### Single layers that contain bromine: calculated band gap and maximum atomic spin moment

What follows is a table of 6 single layers that contain bromine together with their band gap and maximum atomic spin moment, each value calculated with LDA in CP2K 2026.2. Structural relaxation was carried out earlier with rev-vdW-DF2, and the relaxed structures served as input for these calculations.

| crystal | band gap (eV) | max. spin moment of an atom (μB) |
|---|---|---|
| CrBiS2Br2 | 0.0 | 3.3 |
| TiMnS2Br2 | 0.0 | 4.2 |
| CrCoS2Br2 | 0.0 | 0.0 |
| NiIBr | 0.2 | 1.2 |
| CrSBr | 0.3 | 3.2 |
| CrBr3 | 1.4 | 3.2 |

Within this set of crystals, the band gap does not depend on the maximum atomic spin moment in any evident manner.